Mean nearest-neighbour distance and minimum direct gap of crystals that contain oxygen

We calculated the mean nearest-neighbour distance and minimum direct gap of 9 crystals that contain oxygen with PBE, using Quantum ESPRESSO, and the results are collected in the table.

```
crystal,structure,mean nearest-neighbour distance (Å),minimum direct gap (eV)
WO3,Im-3,1.9170,0.6
CaPt3PbO8,R3m,2.0994,0.7
Ca2ScVO6,I4/m,2.0157,1.6
Cd2SiGeO6,R3,1.9130,1.9
LiLaSn2O6,P4/mmm,2.1923,2.0
LaGa2BiO6,P4/mmm,2.1136,2.7
TeO2,P4_32_12,1.9207,2.8
Sc2TaNbO8,P2,1.9563,3.7
LiTaO3,Amm2,1.8982,3.8
```

In this set, the mean nearest-neighbour distance does not follow the minimum direct gap in any recognisable way. The minimum direct gap spans from 0.6 eV for WO3 up to 3.8 eV for LiTaO3.